Calculations with r2SCAN+rVV10 in VASP yielded the minimum direct gap and electron affinity of 9 films that contain nitrogen, which are listed below. All structures used here were relaxed beforehand with PBE.

```
crystal             crystal structure                    film  minimum direct gap (eV)  electron affinity (eV)
Sc4Al3Ga2N9(10-10)                  –  8 Å, Ga at the surface                     0.32                   5.215
YScN2(110)                     P4/mmm                   9.5 Å                     0.50                   2.859
Y2Sc2InN5(110)                 I4/mmm                   4.7 Å                     0.61                   2.831
Y2Sc4Al3N9(10-10)                   –   8 Å, Y at the surface                     0.69                   2.522
AlGaAsN(11-20)                    R3m                   5.3 Å                     0.83                   4.220
Sc2AlN3(10-10)                      –  8 Å, Sc at the surface                     1.07                   3.033
MgZrN2(11-20)                    R-3m                   8.0 Å                     1.13                   2.833
Si15Sb2N18(0001)                    –  7 Å, Sb at the surface                     1.77                   3.743
GaN(10-10)                   wurtzite                   5.6 Å                     2.17                   3.883
```

The minimum direct gap ranges from 0.32 eV for Sc4Al3Ga2N9(10-10) to 2.17 eV for GaN(10-10). The minimum direct gap and the electron affinity appear to be unrelated in this table. The 5 crystals that contain scandium have a mean minimum direct gap of 0.64 eV, compared with 1.47 eV for the remainder.